**Mean nearest-neighbour distance and band gap of sheets that contain zirconium**

This brief covers 8 sheets that contain zirconium. For each, it gives mean nearest-neighbour distance and band gap. The values come from PBEsol calculations run in GPAW 26.7.0.

```
crystal      mean nearest-neighbour distance (Å)  band gap (eV)
ZrSnTe2S2                                  2.650           0.00
Zr2TeSe2S                                  2.637           0.00
ZrWS4                                      2.445           0.00
Zr2TiMoSe8                                 2.574           0.00
ZrHfSnSe2S4                                2.542           0.69
ZrHf2PtS8                                  2.463           0.80
ZrHfP2F2                                   2.306           0.81
ZrHfN2Cl2                                  2.316           2.07
```

Of the crystals listed, 4 contain hafnium. On average, their band gap is 1.09 eV. For the others it is 0.00 eV. The band gap and the mean nearest-neighbour distance tend to move in opposite directions. Crystals with a larger band gap mostly have a smaller mean nearest-neighbour distance. Not every pair fits. For ZrHfSnSe2S4, the band gap is 0.69 eV, larger than the 0.00 eV of ZrWS4. Its mean nearest-neighbour distance of 2.542 Å is larger than the 2.445 Å of ZrWS4.